## Overview of effective electron mass and formation energy in crystals that contain gallium

The table below lists the effective electron mass and formation energy of 8 crystals that contain gallium, all calculated with LDA in VASP.

```
crystal,structure,electron mass (mₑ),formation energy (eV/atom)
La2ScGaO6,R-3,2.1,-3.52
GaB2PN2,I-4m2,0.4,-0.53
YScGaN3,Imm2,0.3,-1.47
ScGaInN3,C2/m,0.2,-0.83
YGa5N6,P3m1,0.2,-0.87
Ga2InP3,I-4m2,0.1,-0.33
AlGaIn4N6,P3m1,0.1,-0.47
GaIn5P6,Pm,0.1,-0.24
```

A larger effective electron mass tends to go with a lower formation energy, although not in every case. This does not hold for GaB2PN2 and YGa5N6. The effective electron mass of GaB2PN2 is larger (0.4 mₑ against 0.2 mₑ), but its formation energy of -0.53 eV/atom is higher than the -0.87 eV/atom of YGa5N6. Averaged over the 3 entries that contain scandium, the formation energy comes to -1.94 eV/atom, against -0.49 eV/atom for the remaining crystals. Of all the entries, GaIn5P6 comes out with the highest formation energy (-0.24 eV/atom) and La2ScGaO6 with the lowest formation energy (-3.52 eV/atom).